# Calculated maximum atomic spin moment and volume per atom of crystals of the CsCl type

For 10 crystals of the CsCl type, the maximum atomic spin moment and volume per atom were calculated with AM05 in Quantum ESPRESSO, and the results are collected in the following table.

| crystal | max. spin moment of an atom (μB) | volume per atom (Å³) |
|---|---|---|
| MnPd | 3.817 | 14.4 |
| MnAu | 3.739 | 15.4 |
| MnHg | 3.622 | 16.9 |
| FeRh | 3.193 | 13.0 |
| FeCo | 2.724 | 10.9 |
| MnZn | 2.695 | 12.6 |
| CoPt | 1.970 | 13.0 |
| VFe | 0.870 | 11.4 |
| AlFe | 0.676 | 11.5 |
| TiCo | 0.358 | 12.6 |

A tendency is seen for the volume per atom to increase with the maximum atomic spin moment: crystals with a larger maximum atomic spin moment mostly show a larger volume per atom. Comparison of FeCo with TiCo shows a departure from this pattern. The maximum atomic spin moment of FeCo is larger (2.724 μB compared with 0.358 μB), whereas its volume per atom is smaller (10.9 Å³ compared with 12.6 Å³).

Averaged over the 4 crystals that contain manganese, the maximum atomic spin moment amounts to 3.468 μB. For the rest of the table the corresponding mean is 1.632 μB. Of all entries, the maximum atomic spin moment of MnPd is the largest, with 3.817 μB. The maximum atomic spin moment of TiCo is the smallest, with 0.358 μB.